Table of volume per atom, formation energy and density for crystals of three elements

The table below lists the volume per atom, formation energy and density of 17 crystals of three elements, which I calculated with WC in SIESTA.

```
crystal                    volume per atom (Å³)  formation energy (eV/atom)  density (g/cm³)
WMoS6 (P4mm)                             28.766                      -0.133              3.4
AlIn7As8 (Pmm2)                          28.000                      -0.241              5.3
Sn5Se2S3 (R-3m)                          25.354                      -0.520              5.6
TaNbSb4 (P2/c)                           22.647                      -0.202              9.3
MoSnS4 (Imma)                            22.387                      -0.528              4.2
In4CuAu (P4/mmm)                         22.373                      -0.065              8.9
Ni2PdSb4 (C2/m)                          19.762                      -0.141              8.5
Zr5Hf3Si8 (Pm)                           17.195                      -0.977              7.3
Au2IO3 (R-3m)                            16.960                       0.049              9.3
Pt2SiGe (Pmc2_1)                         15.832                      -0.558             12.9
NaCuO (P4/mmm)                           13.887                      -0.926              4.1
ZnCdO2 (Pmc2_1)                          13.667                      -1.375              6.4
Ca2Pt3O8 (R-3m)                          13.173                      -1.542              7.7
LiAgF2 (Pmn2_1)                          12.996                      -1.932              4.9
ScAgO3 (cubic perovskite)                12.548                      -0.857              5.3
PbTiO3 (P4mm)                            12.422                      -2.566              8.1
ZrW2N3 (Immm)                            10.710                      -0.885             12.9
```

The volume per atom and the formation energy mostly rise together in this table: a larger volume per atom usually goes with a higher formation energy. This does not hold for Sn5Se2S3 and Au2IO3. Although the volume per atom of Sn5Se2S3 is larger (25.354 Å³ compared with 16.960 Å³), its formation energy of -0.520 eV/atom is lower than the 0.049 eV/atom of Au2IO3. I also find the tendency broken for AlIn7As8 and In4CuAu. Here AlIn7As8 has a volume per atom of 28.000 Å³ and In4CuAu one of 22.373 Å³, so the volume per atom of AlIn7As8 is larger, but the formation energy of AlIn7As8 is lower, at -0.241 eV/atom against -0.065 eV/atom. The formation energy ranges from -2.566 eV/atom for PbTiO3 to 0.049 eV/atom for Au2IO3.